Here we consider 18 crystals of space group P3m1 and report their formation energy and mean nearest-neighbour distance, which were calculated at the PBE level with VASP. Note that the mean atomic mass is determined by the composition, not by the calculations.

```
crystal     formation energy (eV/atom)  mean atomic mass (u)  mean nearest-neighbour distance (Å)
Ge5C7                           0.7559                 37.27                                1.818
NbSi5C3N3                       0.0038                 25.95                                1.931
CdCo3O4                        -0.7072                 44.15                                1.984
Al2PN                          -0.6821                 24.74                                2.037
NbV5C3N3                       -0.7549                 35.47                                2.070
MgSn2O3                        -1.4608                 51.62                                2.122
NbCrW3N5                       -0.3627                 76.65                                2.160
HfTiRuN3                       -0.9646                 61.57                                2.161
Ge7Sn2C3                        0.6281                 65.16                                2.170
ZrTa4WC6                       -0.5614                 89.24                                2.233
MgCu2SeS2                      -0.4522                 49.08                                2.341
AlGa3Sb3N                       0.1247                 76.93                                2.427
NiPdGe                         -0.2984                 79.25                                2.433
Co10NiAg                        0.0978                 62.99                                2.457
CdHg3S4                        -0.2487                105.30                                2.589
ZnCd2Te2S                      -0.4244                 96.24                                2.662
Ge4SnPb3                        0.2243                128.85                                2.720
Cs3BiSbBr9                     -1.3299                103.47                                3.063
```

- A higher mean atomic mass generally goes along with a larger mean nearest-neighbour distance in this set.
- An example of an exception is provided by NbCrW3N5 and MgCu2SeS2. The mean atomic mass is higher for NbCrW3N5 (76.65 u) than for MgCu2SeS2 (49.08 u), but the mean nearest-neighbour distance is smaller for NbCrW3N5, at 2.160 Å against 2.341 Å.
- In terms of mean nearest-neighbour distance, the table spans from Ge5C7, at 1.818 Å, up to Cs3BiSbBr9, at 3.063 Å.